Calculated density of states near the Fermi level, outward shift of the neighbours, maximum shift of a host atom and defect formation energy of nickel vacancies

The table lists the density of states near the Fermi level, outward shift of the neighbours, maximum shift of a host atom and defect formation energy of 11 nickel vacancies, calculated with r2SCAN in the unnamed plane-wave code.

```
crystal	crystal structure	defect	DOS within 0.4 eV of the Fermi level (states/eV per atom)	mean outward shift of neighbours (Å)	max. shift of a host atom (Å)	defect formation energy (eV)
SrGa2NiPt	P4/nmm	Ni vacancy, cell of 29 atoms	0.479	-0.1	0.12	0.48
CoNi3Si8	Cmmm	Ni vacancy (site 2 of 2), cell of 23 atoms	0.225	-0.1	0.20	2.95
Co3NiSi4	R3	Ni vacancy, cell of 31 atoms	0.333	0.0	0.10	1.13
NiPtSi2	Pm	Ni vacancy (site 2 of 3), cell of 23 atoms	0.290	0.0	0.11	1.74
Ni	R-3m	Ni vacancy (site 1 of 2), cell of 26 atoms	1.109	0.0	0.03	1.40
MnZnNi6	P4/mmm	Ni vacancy (site 1 of 2), cell of 31 atoms	0.744	0.0	0.06	1.67
AlNi7	Fm-3m	Ni vacancy (next to 12 Ni), cell of 31 atoms	0.934	0.0	0.02	1.52
In2Ni9Sb	P4/mmm	Ni vacancy (site 4 of 4), cell of 47 atoms	0.722	0.0	0.12	0.88
Mg3HfNi8	R3m	Ni vacancy (site 2 of 4), cell of 35 atoms	0.852	0.0	0.03	1.58
LiAlNi4Se8	F-43m	Ni vacancy, cell of 27 atoms	0.625	0.0	0.17	1.91
KNi2Se2	I4/mmm	Ni vacancy, cell of 24 atoms	1.023	0.0	0.07	0.12
```

In this table, the density of states near the Fermi level tends to fall as the maximum shift of a host atom rises. The tendency does not hold for the Ni vacancy in LiAlNi4Se8 and the Ni vacancy in NiPtSi2. With 0.17 Å against 0.11 Å, the Ni vacancy in LiAlNi4Se8 leads in maximum shift of a host atom, while its density of states near the Fermi level of 0.625 states/eV per atom is higher than the 0.290 states/eV per atom of the Ni vacancy in NiPtSi2. For the 3 crystals that contain silicon, the mean density of states near the Fermi level comes to 0.283 states/eV per atom. The remaining crystals average 0.811 states/eV per atom.

Neutral defects are assumed throughout, and atoms are exchanged with the pure elements in computing their energies.